Calculated change in volume per atom, gap between filled and empty levels and distance to the site's neighbours of point defects in crystals that contain calcium

Below are 6 point defects in crystals that contain calcium with their change in volume per atom, gap between filled and empty levels and distance to the site's neighbours, each calculated with PBEsol using CP2K 2026.2.

| crystal | crystal structure | defect | change in volume (%) | gap between filled and empty levels (eV) | mean distance to neighbours (Å) |
|---|---|---|---|---|---|
| CaCuAs | P6_3/mmc | Te-doped, cell of 24 atoms | 2.78 | 0.00 | 2.551 |
| CaLi2SiO4 | I-42m | Ge-doped, cell of 32 atoms | 1.66 | 4.77 | 1.778 |
| Ca3SnO | Pm-3m | 12.5% Bi | 0.24 | 0.00 | 3.446 |
| CaMoO4 | I4_1/a | W-doped, cell of 48 atoms | -0.07 | 3.31 | 1.789 |
| Ca2Ge | Pnma | 25% As | -0.73 | 0.00 | 3.230 |
| CaF2 | fluorite | Rh-doped, cell of 24 atoms | -1.19 | 1.44 | 2.332 |

The distance to the site's neighbours and the gap between filled and empty levels tend to move in opposite directions, so a larger distance to the site's neighbours usually comes with a smaller gap between filled and empty levels. Crystals that contain oxygen, 3 in this table, average 2.69 eV in gap between filled and empty levels, while the others average 0.48 eV.